**Crystals of space group P4/nmm: minimum direct gap and formation energy**

For 7 crystals of space group P4/nmm, the minimum direct gap and formation energy were calculated with PBE+D3(BJ). The calculations were done in GPAW. The table shows the results. The mean atomic mass follows from the formula alone. No calculation was needed for it.

| crystal | minimum direct gap (eV) | formation energy (eV/atom) | mean atomic mass (u) |
|---|---|---|---|
| SrCaF4 | 5.518 | -3.635 | 33.95 |
| CaGeF4 | 4.197 | -2.942 | 31.45 |
| CaPbF4 | 4.177 | -2.972 | 53.88 |
| BaPbF4 | 4.102 | -3.091 | 70.09 |
| CaSnF4 | 3.587 | -3.024 | 39.13 |
| MgSnO2 | 1.734 | -1.855 | 43.75 |
| BaAuTeF | 0.735 | -1.892 | 120.22 |

SrCaF4 has a minimum direct gap of 5.518 eV. This is the largest minimum direct gap in the table. BaAuTeF has the smallest minimum direct gap, at 0.735 eV. Crystals with a larger minimum direct gap tend to have a lower mean atomic mass. This is a general trend and not a strict rule.

The trend does not hold for CaPbF4 and CaSnF4. CaPbF4 has a minimum direct gap of 4.177 eV, while CaSnF4 has 3.587 eV. However, CaPbF4 has a mean atomic mass of 53.88 u, which is higher than the 39.13 u of CaSnF4. I split the table into two groups. The 4 crystals that contain calcium have a mean minimum direct gap of 4.370 eV. For the rest, the mean is 2.190 eV.